# Crystals that contain bismuth: minimum direct gap and maximum zone-centre phonon frequency without LO shift

The table below lists the minimum direct gap and maximum zone-centre phonon frequency without LO shift of 13 crystals that contain bismuth. All values were calculated with LDA using the unnamed code.

```
crystal             minimum direct gap (eV)  max. phonon at Γ, no LO shift (cm⁻¹)
Sr2TaBiO6 (I4/m)                        2.5                                794.37
PbBiClO2 (Cmcm)                         2.0                                536.74
TaSn2BiO6 (I4/m)                        1.7                                787.92
SrBiAsO6 (P312)                         1.9                                657.03
BiPS4 (I-4)                             1.2                                528.39
Ba2TaBiO6 (I4/m)                        2.6                                782.64
LuAl2BiO6 (P4/mmm)                      2.9                                842.36
BaBiClO2 (Cmcm)                         3.3                                560.48
Ca2TaBiO6 (I4/m)                        2.3                                823.02
SrBiClO2 (Cmcm)                         3.5                                572.76
CdBiClO2 (Cmcm)                         1.6                                577.40
LuSc2BiO6 (P4/mmm)                      1.3                                822.80
Bi2SeO2 (I4/mmm)                        1.5                                441.69
```

The minimum direct gap of SrBiClO2, 3.5 eV, is the largest in the table, while that of BiPS4, 1.2 eV, is the smallest. If we compare the minimum direct gap with the maximum zone-centre phonon frequency without LO shift, no clear pattern appears in this set of crystals. A clear trend appears in Ca2TaBiO6 2.3 eV, Sr2TaBiO6 2.5 eV, Ba2TaBiO6 2.6 eV, where only one element changes down a group: the minimum direct gap increases from each crystal to the next.